This table covers 7 cadmium vacancies. For each it gives defect formation energy and outward shift of the neighbours, as calculated with PBE using VASP 6.6.1.

```
crystal,crystal structure,defect,defect formation energy (eV),mean outward shift of neighbours (Å)
ZnCd4Te3S2,R3m,"Cd vacancy (next to 1 S and 3 Te), cell of 29 atoms",2.2,-0.302
MgZn2Cd3S6,Cm,"Cd vacancy (site 3 of 3), cell of 23 atoms",3.9,-0.040
ZnCdGe2O6,R3,"Cd vacancy, cell of 39 atoms",5.1,-0.010
Cd3TeSeS,Imm2,"Cd vacancy (next to 2 S and 2 Se), cell of 29 atoms",3.2,-0.076
Zn2Cd3HgSe6,P3m1,"Cd vacancy (site 3 of 3), cell of 35 atoms",3.1,-0.198
Zn2Cd4Se3S3,P3m1,"Cd vacancy (site 4 of 4), cell of 35 atoms",3.8,-0.067
CdZnS2,P3m1,"Cd vacancy (site 3 of 4), cell of 47 atoms",3.7,-0.161
```

Most pairs of crystals follow one pattern. The one with the higher defect formation energy also has the larger outward shift of the neighbours. An exception is the Cd vacancy in CdZnS2. It has a higher defect formation energy than the Cd vacancy in Cd3TeSeS (3.7 eV and 3.2 eV), yet a smaller outward shift of the neighbours (-0.161 Å and -0.076 Å). Of these crystals, the Cd vacancy in ZnCdGe2O6 has the largest outward shift of the neighbours, at -0.010 Å. The Cd vacancy in ZnCd4Te3S2 has the smallest outward shift of the neighbours, at -0.302 Å. The energies are for neutral defects. The reference for exchanged atoms is the pure elements.